We calculated the maximum zone-centre phonon frequency without LO shift, shear modulus, mean nearest-neighbour distance and minimum optical phonon frequency of 9 crystals of space group Pmmm that contain platinum with PET-OMat-S in UPET, and the table collects the results.

```
crystal      max. phonon at Γ, no LO shift (cm⁻¹)  shear modulus (GPa)  mean nearest-neighbour distance (Å)  min. optical phonon at Γ (cm⁻¹)
Fe11NiPt4                                   262.2                 50.7                                2.613                               49
AlCuAgPt                                    236.6                 40.9                                2.661                               80
CoNiPt2                                     224.7                 94.0                                2.648                               81
MnFe2Ni7Pt2                                 264.3                 93.2                                2.536                               83
Fe3Ni8Pt                                    269.9                 93.6                                2.503                               94
MnFePdPt                                    230.7                 65.4                                2.690                              101
Mn2PdPt                                     238.2                 50.3                                2.712                              102
Co2CuPt                                     245.4                 81.7                                2.485                              106
MnCoNi5Pt                                   262.9                 84.2                                2.518                              113
```

Crystals with a larger mean nearest-neighbour distance mostly have a lower maximum zone-centre phonon frequency without LO shift. For MnFe2Ni7Pt2 and Co2CuPt, the mean nearest-neighbour distance is 2.536 Å and 2.485 Å, and the maximum zone-centre phonon frequency without LO shift is 264.3 cm⁻¹ and 245.4 cm⁻¹. Here the crystal with the larger mean nearest-neighbour distance has the higher maximum zone-centre phonon frequency without LO shift, against the tendency. Mn2PdPt has the largest mean nearest-neighbour distance in the table, 2.712 Å, and Co2CuPt the smallest, 2.485 Å.

Whether every crystal listed here can actually be made is not settled by these calculations, and some are purely hypothetical.